# Crystals of space group P3m1: formation energy, band gap and mean nearest-neighbour distance

I computed formation energy, band gap and mean nearest-neighbour distance for 12 crystals of space group P3m1 with LAK, using VASP. The results are in the table.

```json
[
  {"crystal": "TaWN", "formation energy (eV/atom)": -0.2849, "band gap (eV)": 0.000, "mean nearest-neighbour distance (Å)": 2.165},
  {"crystal": "Al2GaN3", "formation energy (eV/atom)": -1.2793, "band gap (eV)": 3.822, "mean nearest-neighbour distance (Å)": 1.903},
  {"crystal": "LaYSc2O6", "formation energy (eV/atom)": -3.7046, "band gap (eV)": 3.860, "mean nearest-neighbour distance (Å)": 2.236},
  {"crystal": "Al3SbAsP", "formation energy (eV/atom)": -0.4523, "band gap (eV)": 1.117, "mean nearest-neighbour distance (Å)": 2.474},
  {"crystal": "HfSi2C3", "formation energy (eV/atom)": 0.1591, "band gap (eV)": 0.000, "mean nearest-neighbour distance (Å)": 1.845},
  {"crystal": "AlInSbP", "formation energy (eV/atom)": -0.3755, "band gap (eV)": 0.590, "mean nearest-neighbour distance (Å)": 2.519},
  {"crystal": "Al3PN2", "formation energy (eV/atom)": -0.9623, "band gap (eV)": 0.000, "mean nearest-neighbour distance (Å)": 1.970},
  {"crystal": "AlGaAsN", "formation energy (eV/atom)": -0.3963, "band gap (eV)": 0.000, "mean nearest-neighbour distance (Å)": 2.109},
  {"crystal": "CsLiSO", "formation energy (eV/atom)": -1.1024, "band gap (eV)": 1.166, "mean nearest-neighbour distance (Å)": 2.156},
  {"crystal": "ScAl2N3", "formation energy (eV/atom)": -1.5453, "band gap (eV)": 3.564, "mean nearest-neighbour distance (Å)": 1.928},
  {"crystal": "YScO3", "formation energy (eV/atom)": -3.7957, "band gap (eV)": 4.186, "mean nearest-neighbour distance (Å)": 2.184},
  {"crystal": "Al5BSb6", "formation energy (eV/atom)": -0.0320, "band gap (eV)": 0.000, "mean nearest-neighbour distance (Å)": 2.612}
]
```

Where the band gap is larger, the formation energy is mostly lower. Compare AlInSbP and Al3PN2. The band gap of AlInSbP is larger (0.590 eV against 0.000 eV), but its formation energy, −0.3755 eV/atom, is higher than that of Al3PN2, −0.9623 eV/atom.